**A table of change in volume per atom and distance to the site's neighbours for point defects in crystals that contain nitrogen**

Using UPET at the PET-MAD-S 1.6 level, the change in volume per atom and distance to the site's neighbours were worked out for 8 point defects in crystals that contain nitrogen, as the table shows.

```
crystal	crystal structure	defect	change in volume (%)	mean distance to neighbours (Å)
NbN	WC type	25% Zn	-2.832	2.2353
Al2PN	R3m	25% Si	-2.450	1.7712
Nb2N	CdI2 type	V-doped, cell of 27 atoms	-1.287	2.0909
YSc2InN4	P2/m	25% O	-0.278	2.3574
HfN	rock salt	C-doped, cell of 32 atoms	0.570	2.2365
MoN	WC type	S-doped, cell of 36 atoms	2.319	2.3223
MgHf2IN3	P4/mmm	Bi-doped, cell of 28 atoms	2.616	2.3834
HfTi5N6	C2/m	Pb-doped, cell of 36 atoms	3.745	2.3561
```

Crystals with a larger distance to the site's neighbours mostly had a larger change in volume per atom as well. A counterexample came from YSc2InN4 with 25% O and S-doped MoN: with 2.3574 Å the distance to the site's neighbours of YSc2InN4 with 25% O was larger than the 2.3223 Å of S-doped MoN, but its change in volume per atom of -0.278 % was smaller than 2.319 %. The distance to the site's neighbours hardly separated YSc2InN4 with 25% O from Pb-doped HfTi5N6 (2.3574 Å against 2.3561 Å). The change in volume per atom did, at -0.278 % against 3.745 %.